# Computed change in volume per atom, distance to the site's neighbours and density of states near the Fermi level of point defects in crystals that contain hafnium

Let's start with the table. It holds the change in volume per atom, distance to the site's neighbours and density of states near the Fermi level of 20 point defects in crystals that contain hafnium, all computed with PBEsol in GPAW 26.7.0.

```
crystal      crystal structure                                             defect  change in volume (%)  mean distance to neighbours (Å)  DOS within 0.4 eV of the Fermi level (states/eV per atom)
ZrHf                   WC type                         Ta-doped, cell of 36 atoms                  -0.6                            3.112                                                       1.01
Zr3Hf                 P6_3/mmc                          W-doped, cell of 24 atoms                  -1.6                            3.079                                                       1.12
ZrHf2Al                   Pmm2                                             25% Ti                   0.5                            3.073                                                       0.98
Hf5Ga3                P6_3/mcm                                           16.7% Ge                  -0.6                            2.932                                                       0.63
HfGe2                     Cmcm                                              5% Bi                   2.5                            2.872                                                       0.32
Hf3W3Sb2                   R32                                             25% Ge                  -1.5                            2.871                                                       0.60
BaHfGe2Cl                   Cc                                           12.5% Sn                   1.6                            2.836                                                       0.43
HfTiSi3Ge                   C2                                           16.7% Sb                   1.3                            2.818                                                       0.32
Hf4Co7Ge6                Im-3m                                           12.5% Ti                  -0.9                            2.725                                                       0.47
Hf3Nb2Al3             P6_3/mcm                         Mo-doped, cell of 32 atoms                  -0.6                            2.703                                                       0.70
Hf3Ti4TaSi8                 Pm                                           12.5% Al                   1.5                            2.641                                                       0.39
HfTiIr2Si4                  Pm      25% Zn, +2% biaxial strain in the (001) plane                   0.3                            2.621                                                       0.42
Hf2PtIrSi2              Pmc2_1                         Au-doped, cell of 24 atoms                   0.6                            2.545                                                       0.43
HfB2                    P6/mmm                          V-doped, cell of 24 atoms                  -2.3                            2.448                                                       0.17
Hf2HC                     R-3m                          F-doped, cell of 28 atoms                   0.1                            2.351                                                       0.44
HfC                     I4/mmm  12.5% Sc, +0.5% biaxial strain in the (001) plane                  -0.1                            2.324                                                       0.19
HfTaNbC3                  P3m1                         Sc-doped, cell of 24 atoms                   0.5                            2.266                                                       0.26
HfTiNbC3                  P3m1                                            16.7% N                  -0.8                            2.258                                                       0.27
ZrHf4TiN6                   Cm                                             25% Nb                  -1.7                            2.219                                                       0.34
ZrHfN2                    Pmma                                              25% W                  -2.2                            2.198                                                       0.33
```

Of all the crystals here, W-doped Zr3Hf has the highest density of states near the Fermi level, at 1.12 states/eV per atom, and V-doped HfB2 has the lowest, at 0.17 states/eV per atom. If you sort by distance to the site's neighbours, the density of states near the Fermi level tends to climb along with it. It is a tendency, not a strict rule. One pair that breaks the pattern is HfGe2 with 5% Bi and F-doped Hf2HC. The distance to the site's neighbours of HfGe2 with 5% Bi is 2.872 Å and that of F-doped Hf2HC is 2.351 Å, yet the density of states near the Fermi level of HfGe2 with 5% Bi, 0.32 states/eV per atom, is lower than the 0.44 states/eV per atom of F-doped Hf2HC. Comparing V-doped HfB2 with ZrHfN2 with 25% W likewise goes against the trend. With 2.448 Å, V-doped HfB2 has a larger distance to the site's neighbours than ZrHfN2 with 25% W at 2.198 Å, but V-doped HfB2 ends up with a density of states near the Fermi level of 0.17 states/eV per atom, which is lower than the 0.33 states/eV per atom we get for ZrHfN2 with 25% W.